For 9 crystals that contain bromine, we calculated band gaps with SCAN, using VASP. The results are given in the following table. The crystal structures used here had been relaxed beforehand with PBE. The mean atomic mass listed in the table is not a calculated result. It follows directly from the chemical formula.

| crystal | structure | band gap (eV) | mean atomic mass (u) |
|---|---|---|---|
| Hg2SbBr | P3m1 | 0.000 | 150.71 |
| Ta4BrN | P4mm | 0.000 | 136.29 |
| Hg2BiBr | P3m1 | 0.000 | 172.52 |
| Ta4CBr | P4mm | 0.000 | 135.95 |
| Cs2Sn2Br3Cl3 | P-4m2 | 1.054 | 84.93 |
| Cs2SnPbBr6 | P4/mmm | 1.292 | 107.12 |
| TiBrCl | P4/nmm | 1.982 | 54.41 |
| Cs2Pb2Br3Cl3 | P-4m2 | 2.268 | 102.63 |
| SnBrCl | P4/nmm | 2.728 | 78.02 |

The mean band gap is 0.258 eV for the crystals outside the group of 4 that contain chlorine, and 2.008 eV within that group. The mean atomic mass and the band gap tend to move in opposite directions: a higher mean atomic mass usually comes with a smaller band gap. An exception is found in Cs2SnPbBr6 and Cs2Sn2Br3Cl3. The mean atomic mass is 107.12 u for Cs2SnPbBr6 and 84.93 u for Cs2Sn2Br3Cl3, so Cs2SnPbBr6 has the higher mean atomic mass, while its band gap, 1.292 eV, is larger than that of Cs2Sn2Br3Cl3, 1.054 eV.